We look at 13 films that contain platinum. The table gives their work function and mean nearest-neighbour distance. The values were calculated in Quantum ESPRESSO with PBE.

| crystal | crystal structure | film | work function (eV) | mean nearest-neighbour distance (Å) |
|---|---|---|---|---|
| Na2PtO2(010) | Immm | 7.0 Å | 3.1 | 2.1477 |
| Sc2Pt(001) | Pnma | 8.3 Å | 3.1 | 2.6401 |
| CdPtPb(100) | P4/nmm | 7.1 Å | 4.0 | 2.7893 |
| PdPtSn8(100) | C222 | 13.1 Å | 4.2 | 2.7470 |
| Cu2Pt3(001) | – | 10 Å, Cu at the surface | 4.4 | 2.6424 |
| Pt4Si2GeSn(010) | – | 12 Å, Sn at the surface | 4.4 | 2.4383 |
| TiPtSi2(100) | Pmn2_1 | 5.4 Å | 4.4 | 2.4751 |
| NiPtGe2(110) | Pmc2_1 | 12.4 Å | 4.7 | 2.4100 |
| PtRh(11-20) | R-3m | 6.9 Å | 4.9 | 2.6438 |
| Ni3Pt(001) | C2/c | 5.5 Å | 5.1 | 2.4873 |
| Pt3Te2Se4(100) | C2/m | 10.1 Å | 5.3 | 2.5266 |
| Pt5Re2Mo3(100) | – | 11 Å, Re at the surface | 5.4 | 2.6746 |
| PdPt3(111) | Cu3Au type | 9.1 Å | 5.6 | 2.7797 |

CdPtPb(100) has the largest mean nearest-neighbour distance in the table, 2.7893 Å. The smallest mean nearest-neighbour distance belongs to Na2PtO2(010), with 2.1477 Å. There is no clear connection between the mean nearest-neighbour distance and the work function in these data. Sc2Pt(001) and PtRh(11-20) are almost alike in mean nearest-neighbour distance, with 2.6401 Å and 2.6438 Å. In work function they are clearly apart, with 3.1 eV and 4.9 eV.